For each of 9 crystals that contain indium, formation energy, volume per atom and Young's modulus are given. These were obtained with SevenNet-l3i5, run in SevenNet 0.13.0.

| crystal | structure | formation energy (eV/atom) | volume per atom (Å³) | Young's modulus (GPa) |
|---|---|---|---|---|
| Lu2GaInO6 | R3 | −2.6347 | 12.60 | 172.77 |
| ScZn2InO5 | P6_3/mmc | −2.0073 | 13.01 | 129.91 |
| AlInCu2O4 | P312 | −1.5698 | 12.12 | 141.37 |
| YSc4Al2InN8 | Pm | −1.3547 | 11.48 | 204.83 |
| InAlN2 | P3m1 | −0.5799 | 13.30 | 179.58 |
| La2ScIn9 | P-3m1 | −0.4429 | 26.18 | 36.34 |
| InS | rock salt | −0.4300 | 22.55 | 49.29 |
| CuInS2 | P6_3/mmc | −0.3855 | 23.82 | 35.39 |
| GaIn3Sb2P2 | Fmm2 | −0.1862 | 29.60 | 59.22 |

A tendency is seen: as the volume per atom rises, the Young's modulus mostly falls. Compare InAlN2 (volume per atom 13.30 Å³, Young's modulus 179.58 GPa) with AlInCu2O4 (volume per atom 12.12 Å³, Young's modulus 141.37 GPa). InAlN2 has the larger volume per atom, yet the higher Young's modulus.

One more exception concerns GaIn3Sb2P2 and CuInS2. The volume per atom is larger for GaIn3Sb2P2 (29.60 Å³) than for CuInS2 (23.82 Å³), while the Young's modulus of GaIn3Sb2P2 (59.22 GPa) is higher than that of CuInS2 (35.39 GPa). The mean Young's modulus is 175.26 GPa for the 3 crystals that contain aluminium and 80.49 GPa for all others.